**Mean nearest-neighbour distance and density of selected crystals that contain silicon**

The following table summarizes calculated mean nearest-neighbour distance and density for 8 crystals that contain silicon. The calculations employed PBEsol as implemented in the unnamed plane-wave code. Unlike the other columns, the mean atomic mass is determined by the formula alone and not by the calculations.

```
crystal,mean atomic mass (u),mean nearest-neighbour distance (Å),density (g/cm³)
TaWSi4 (F222),80,2.5307,9.5
Mo2SiGe3 (Amm2),73,2.6371,8.4
Ti2PdIrSi4 (Pm),63,2.4121,7.4
Ti3CdNi3Si2 (Amm2),54,2.4015,6.6
Si4GeSn (P-1),51,2.3918,3.7
Ti3Si (Pmmn),43,2.6639,4.7
Si7C3 (R3m),23,1.9807,3.0
SiC (C2/c),20,1.7701,3.3
```

The largest mean nearest-neighbour distance in the table, 2.6639 Å, belongs to Ti3Si, and the smallest, 1.7701 Å, to SiC. Crystals with a larger mean nearest-neighbour distance tend to have a higher density. This tendency is not without exceptions. Although Ti3Si has the larger mean nearest-neighbour distance (2.6639 Å against 2.5307 Å for TaWSi4), its density of 4.7 g/cm³ is lower than that of TaWSi4, 9.5 g/cm³. Although Mo2SiGe3 and Ti3Si have nearly the same mean nearest-neighbour distance (2.6371 Å and 2.6639 Å), their density differs clearly, at 8.4 g/cm³ and 4.7 g/cm³.